# Density, mean nearest-neighbour distance and formation energy across crystals of space group P4/nmm

For 10 crystals of space group P4/nmm, density, mean nearest-neighbour distance and formation energy were calculated with SevenNet-0 in SevenNet 0.13.0 and are tabulated below.

```
crystal   density (g/cm³)  mean nearest-neighbour distance (Å)  formation energy (eV/atom)
TiCu                6.431                               2.5971                      -0.172
BaZnSbF             5.814                               2.7306                      -1.820
LaCuSbO             6.651                               2.5366                      -1.681
BaZnAsF             5.562                               2.6358                      -1.909
Ti2Cu3              6.882                               2.5871                      -0.147
BaZnPF              4.953                               2.5939                      -1.880
BaZnNF              5.830                               2.3951                      -1.500
CaCu2Sn2            6.237                               2.7498                      -0.310
CaAgOF              5.232                               2.4160                      -1.946
PdIrGe             13.090                               2.4315                      -0.366
```

A higher density tends to go with a higher formation energy. Counter to this, the formation energy of LaCuSbO (-1.681 eV/atom) is lower than that of CaCu2Sn2 (-0.310 eV/atom), although LaCuSbO has the higher density (6.651 g/cm³ against 6.237 g/cm³). Crystals that contain fluorine (5 in total) average -1.811 eV/atom in formation energy, the others -0.535 eV/atom.